Calculations with MS2 in VASP yield the band gaps of 11 crystals of space group P-4m2, which the table collects. The crystal structures had been relaxed beforehand with PBEsol. The mean atomic mass requires no calculation of the crystal. It follows from the formula alone. Not all of the crystals considered here are known to be obtainable, since calculations of this kind cannot decide the question, and some exist only on paper.

```
crystal      band gap (eV)  mean atomic mass (u)
Mn2CoCuSb2            0.00                    79
Co3Ni3Cu2             0.00                    60
TiFe2Co2Ni7           0.00                    57
Co3Ni3Ru2             0.00                    69
Fe2Co2Ni7Cu           0.00                    59
NbVFe2Sb2             0.63                    83
TaVO4                 0.85                    49
ZrTi3O8               2.48                    30
ScTaO4                2.71                    48
HfTiO4                2.78                    48
ZrHfO4                4.57                    56
```

The mean atomic mass and the band gap mostly move in opposite directions: crystals with a higher mean atomic mass usually show a smaller band gap. NbVFe2Sb2 and Co3Ni3Cu2 go against this tendency: NbVFe2Sb2 has the higher mean atomic mass of the two (83 u against 60 u), yet its band gap, 0.63 eV, is larger than that of Co3Ni3Cu2, 0.00 eV.

ZrHfO4 and ZrTi3O8 form a second exception: ZrHfO4 has the higher mean atomic mass (56 u against 30 u), yet its band gap is larger (4.57 eV against 2.48 eV). Taking the 5 crystals that contain oxygen as a group, their mean band gap is 2.68 eV, against 0.10 eV for all others.